# Calculated band gap and effective electron mass for crystals that contain tin

The band gap and effective electron mass tabulated here were calculated for 15 crystals that contain tin. The calculations used rVV10 and were run in Quantum ESPRESSO. Mean atomic masses are included for reference. They are fixed by the composition and do not come from the calculations.

```
crystal,structure,mean atomic mass (u),band gap (eV),electron mass (mₑ)
SnAs2H22C16Br6F2,P-1,20.41,1.56,1.59
CdSn3O4,P4mm,66.57,0.57,1.01
MgZn2Sn3O6,P3m1,50.60,0.72,0.66
SnCl4,P2/c,52.10,1.90,0.59
Hf3SnS8,P-3m1,75.89,0.92,0.58
ScGeSnSbSe5,P3m1,83.66,0.50,0.55
MgSnS2,P4/nmm,51.78,0.56,0.54
MgSn3O4,P4mm,55.55,1.25,0.50
ScSn2SbSe5,P3m1,88.78,0.36,0.47
Sn4TeSeS2,Pm,93.19,0.52,0.35
SnPb5O6,Pm,104.23,0.85,0.30
GeSn3O4,P4mm,61.59,0.70,0.29
Ge2Sn2TeSe2S,Pm,87.54,0.44,0.29
SnBiSbS4,R3m,82.53,0.44,0.23
GeSnBi4Te8,C2/m,146.29,0.40,0.12
```

As a rule, though not without exceptions, the crystals with a larger effective electron mass are those with a lower mean atomic mass. An exception is CdSn3O4 compared with MgSnS2: although the effective electron mass of CdSn3O4 is larger (1.01 mₑ against 0.54 mₑ), its mean atomic mass is higher (66.57 u against 51.78 u). A mean effective electron mass of 0.25 mₑ is found for the 3 crystals that contain tellurium, and one of 0.61 mₑ for those that do not. Of the crystals listed, SnAs2H22C16Br6F2 has the largest effective electron mass, at 1.59 mₑ, and GeSnBi4Te8 the smallest effective electron mass, at 0.12 mₑ.

Whether every one of these crystals can actually be made is not something these calculations show. Some are known only on paper.